### Computed band gap and surface energy of films with (11-20) faces

The following band gap and surface energy of 11 films with (11-20) faces were calculated with GPAW at the r2SCAN level.

```
crystal	crystal structure	film	band gap (eV)	surface energy (J/m²)
InSb(11-20)	wurtzite	9.2 Å	1.30	0.39
CdSnAs2(11-20)	R-3m	8.0 Å	0.00	0.53
InBP2(11-20)	P3m1	3.6 Å	1.09	0.14
TaB2(11-20)	P6/mmm	9.3 Å	0.00	2.31
Ta2C(11-20)	CdI2 type	6.2 Å	0.00	3.78
V2AsC(11-20)	P6_3/mmc	4.6 Å	0.00	2.26
CsGeCl3(11-20)	R3m	11.6 Å	3.08	0.08
NiSb(11-20)	NiAs type	3.9 Å	0.00	0.77
ZnHgSeS(11-20)	R3m	4.0 Å	2.16	0.18
NiTeSe(11-20)	P3m1	5.6 Å	0.00	0.65
Sn3Te2Se(11-20)	P-3m1	8.7 Å	0.83	0.21
```

Crystals with a higher surface energy mostly have a smaller band gap, though not without exception. The tendency does not hold for InSb(11-20) and InBP2(11-20). With a higher surface energy (0.39 J/m² against 0.14 J/m²), InSb(11-20) still has a larger band gap (1.30 eV against 1.09 eV). The surface energy ranges from 0.08 J/m² for CsGeCl3(11-20) to 3.78 J/m² for Ta2C(11-20).